### Computed elastic constant C33 and lattice parameter a for crystals of space group P-4m2 that contain tin

All values in the table were calculated with MACE-MPA-0 in MACE 0.3.16 and give the elastic constant C33 and lattice parameter a of 8 crystals of space group P-4m2 that contain tin.

```
crystal    C33 (GPa)  a (Å)
ZrHfSn2O8      189.1   4.01
Si3Sn          107.0   4.04
ZrSnC2         101.3   3.62
Ge3Sn           81.0   4.18
NbGe2Sn         58.5   4.35
LiTlSnP2        55.9   4.27
LiTlSnAs2       46.4   4.44
LiTlSnSb2       38.9   4.70
```

The crystals with a larger lattice parameter a mostly have a lower elastic constant C33. One exception is ZrHfSn2O8, whose lattice parameter a (4.01 Å) is larger than that of ZrSnC2 (3.62 Å) while its elastic constant C33 (189.1 GPa) is higher than that of ZrSnC2 (101.3 GPa).

In the series LiTlSnP2 55.9 GPa, LiTlSnAs2 46.4 GPa, LiTlSnSb2 38.9 GPa, one element moves down its group and the elastic constant C33 decreases at each step. Crystals that contain thallium (3 in the table) average 47.1 GPa in elastic constant C33, the others 107.4 GPa. In the table, the highest elastic constant C33 belongs to ZrHfSn2O8 (189.1 GPa) and the lowest elastic constant C33 to LiTlSnSb2 (38.9 GPa).